### Comparing lattice parameter a, band gap and density across crystals with the wurtzite structure

The following table covers 14 crystals with the wurtzite structure. It shows their calculated lattice parameter a, band gap and density, obtained with revPBE in GPAW. Keep in mind that the mean atomic mass is fixed by the formula. It is not an outcome of the calculations.

| crystal | a (Å) | mean atomic mass (u) | band gap (eV) | density (g/cm³) |
|---|---|---|---|---|
| BeO | 2.744 | 12.5 | 7.2 | 2.9 |
| CdTe | 4.712 | 120.0 | 0.7 | 5.4 |
| SnC | 3.605 | 65.4 | 0.7 | 6.5 |
| InSb | 4.709 | 118.3 | 0.0 | 5.3 |
| GaP | 3.933 | 50.3 | 1.3 | 3.9 |
| InAs | 4.391 | 94.9 | 0.0 | 5.2 |
| AlAs | 4.070 | 51.0 | 1.7 | 3.5 |
| SiGe | 3.973 | 50.4 | 0.4 | 3.7 |
| MgO | 3.340 | 20.2 | 3.4 | 2.7 |
| AlSb | 4.415 | 74.4 | 1.0 | 4.0 |
| InBi | 4.866 | 161.9 | 0.0 | 6.6 |
| MgTe | 4.646 | 76.0 | 2.4 | 3.6 |
| HfS | 3.458 | 105.3 | 0.0 | 8.2 |
| SiC | 3.110 | 20.0 | 2.4 | 3.1 |

The lattice parameter a is largest for InBi (4.866 Å) and smallest for BeO (2.744 Å). Most crystals with a higher mean atomic mass also have a larger lattice parameter a. This is a tendency, not a strict rule.

HfS and AlAs go against this tendency. HfS has the higher mean atomic mass of the two (105.3 u and 51.0 u), but its lattice parameter a of 3.458 Å is smaller than that of AlAs, which is 4.070 Å. Averaged over the 3 crystals that contain indium, the lattice parameter a is 4.655 Å. Averaged over all other crystals, it is 3.819 Å.